The table below lists the effective electron mass and lattice parameter b of 9 crystals of space group P1 that contain selenium, calculated with PBEsol in GPAW 26.7.0.

```
crystal,electron mass (mₑ),b (Å)
Li4Al2Ga2Te5Se3,0.48,7.1683
Li2AlGaTe2Se2,0.28,7.0672
LiZnPTeSe3,0.83,6.2972
Ga2TeSe2,0.13,6.8342
GaAg2BTeSe3,0.10,5.9806
ZrHf3Se8,0.55,6.3824
SiSnSe2S2,0.33,6.2932
AlGa3TeSeS2,0.36,6.9459
Zn4TeSe2S,0.11,7.6921
```

Zn4TeSe2S tops the table for lattice parameter b with 7.6921 Å, while GaAg2BTeSe3 comes last with 5.9806 Å. No clear trend links the lattice parameter b to the effective electron mass across this set. For the 3 entries that contain aluminium, the mean lattice parameter b comes to 7.0605 Å. For all other entries it is 6.5800 Å.